We calculated gap between filled and empty levels and maximum atomic spin moment for 8 point defects in crystals that contain cadmium with PBEsol, using GPAW 26.7.0. The table gives the results.

<table>
<tr><th>crystal</th><th>crystal structure</th><th>defect</th><th>gap between filled and empty levels (eV)</th><th>max. spin moment of an atom (μB)</th></tr>
<tr><td>MgCdTe2</td><td>R3m</td><td>14.3% V, +0.75% biaxial strain in the (0001) plane</td><td>0.13</td><td>2.356</td></tr>
<tr><td>Al2CdS4</td><td>I-4</td><td>Cd vacancy, cell of 34 atoms</td><td>0.00</td><td>0.202</td></tr>
<tr><td>CdI2</td><td>–</td><td>7.14% S, sheet</td><td>0.17</td><td>0.346</td></tr>
<tr><td>CdHgS2</td><td>Cm</td><td>12.5% Mn, +0.8% biaxial strain in the (10-10) plane</td><td>0.00</td><td>4.050</td></tr>
<tr><td>CdSe</td><td>zinc blende</td><td>6.25% Mn</td><td>0.27</td><td>4.089</td></tr>
<tr><td>Cd2SeS</td><td>P-4m2</td><td>25% Mn</td><td>0.32</td><td>4.079</td></tr>
<tr><td>CdTe</td><td>wurtzite</td><td>25% Mn, +1.6% biaxial strain in the (0001) plane</td><td>0.35</td><td>4.171</td></tr>
<tr><td>MgZnCdO3</td><td>P3m1</td><td>Cd vacancy, cell of 23 atoms</td><td>0.00</td><td>0.164</td></tr>
</table>

The maximum atomic spin moment of CdHgS2 with 12.5% Mn (4.050 μB) is close to that of CdSe with 6.25% Mn (4.089 μB), yet their gap between filled and empty levels differs clearly, 0.00 eV against 0.27 eV. A larger maximum atomic spin moment generally goes with a larger gap between filled and empty levels in this set. An exception: the maximum atomic spin moment of CdHgS2 with 12.5% Mn is larger than that of CdI2 with 7.14% S (4.050 μB against 0.346 μB), whereas its gap between filled and empty levels is smaller (0.00 eV against 0.17 eV).